**The maximum zone-centre phonon frequency without LO shift, longitudinal speed of sound, Poisson's ratio and shear modulus of crystals of space group Pm**

Using UPET at the PET-OMAD-S+D3(BJ) level, the maximum zone-centre phonon frequency without LO shift, longitudinal speed of sound, Poisson's ratio and shear modulus were worked out for 6 crystals of space group Pm, as the table shows.

```
crystal     max. phonon at Γ, no LO shift (cm⁻¹)  longitudinal speed of sound (km/s)  Poisson's ratio  shear modulus (GPa)
Si7GeC8                                    900.5                              11.055             0.18               174.04
Si7SnC8                                    920.3                              10.223             0.20               153.75
Si5PbN8                                   1004.4                               7.530             0.27                86.79
ScAl3In4N8                                 756.0                               6.603             0.33                60.19
Hf5GeN8                                    885.7                               4.920             0.35                47.96
AlInBiP                                    379.1                               3.756             0.34                19.42
```

- No crystal in the table exceeded the maximum zone-centre phonon frequency without LO shift of Si5PbN8, which came to 1004.4 cm⁻¹, and none fell below the 379.1 cm⁻¹ of AlInBiP.
- The maximum zone-centre phonon frequency without LO shift and the shear modulus tended to go up together in this table.
- A counterexample came from Si5PbN8 and Si7GeC8: with 1004.4 cm⁻¹ the maximum zone-centre phonon frequency without LO shift of Si5PbN8 was higher than the 900.5 cm⁻¹ of Si7GeC8, but its shear modulus of 86.79 GPa was lower than 174.04 GPa.
- Si7GeC8 and Hf5GeN8 matched closely in maximum zone-centre phonon frequency without LO shift, with 900.5 cm⁻¹ and 885.7 cm⁻¹, while their shear moduli of 174.04 GPa and 47.96 GPa were clearly apart.
- For the 3 crystals that contain silicon, the average maximum zone-centre phonon frequency without LO shift was 941.7 cm⁻¹. The remaining crystals averaged 673.6 cm⁻¹.